Results for crystals that contain oxygen: densities of states at the Fermi level

I've put the densities of states at the Fermi level of 7 crystals that contain oxygen into the table below. The figures come from SCAN calculations run in VASP 6.6.1. The structures had already been relaxed with PBEsol before any of these calculations. The mean atomic mass follows from the formula alone and needs no calculation of this kind.

```
crystal                    DOS at the Fermi level (states/eV per atom)  mean atomic mass (u)
LiWO2 (R-3m)                                                     0.183                 55.69
SrRuO3 (cubic perovskite)                                        0.199                 47.34
SrNbO3 (cubic perovskite)                                        0.237                 45.70
NbRuO4 (Cmmm)                                                    0.477                 43.00
NbO2 (P4_2/mnm)                                                  0.491                 41.63
NbVO4 (Cmmm)                                                     0.395                 34.64
Ti4Al2CO (P-3m1)                                                 0.369                 34.18
```

There is a general tendency for the density of states at the Fermi level to be lower where the mean atomic mass is higher. Take NbRuO4 and Ti4Al2CO, which do not fit: the mean atomic mass of NbRuO4 is higher (43.00 u, against 34.18 u for Ti4Al2CO), whilst its density of states at the Fermi level is higher (0.477 states/eV per atom, against 0.369 states/eV per atom). The mean density of states at the Fermi level is 0.400 states/eV per atom for the 4 crystals that contain niobium and 0.250 states/eV per atom for all the others.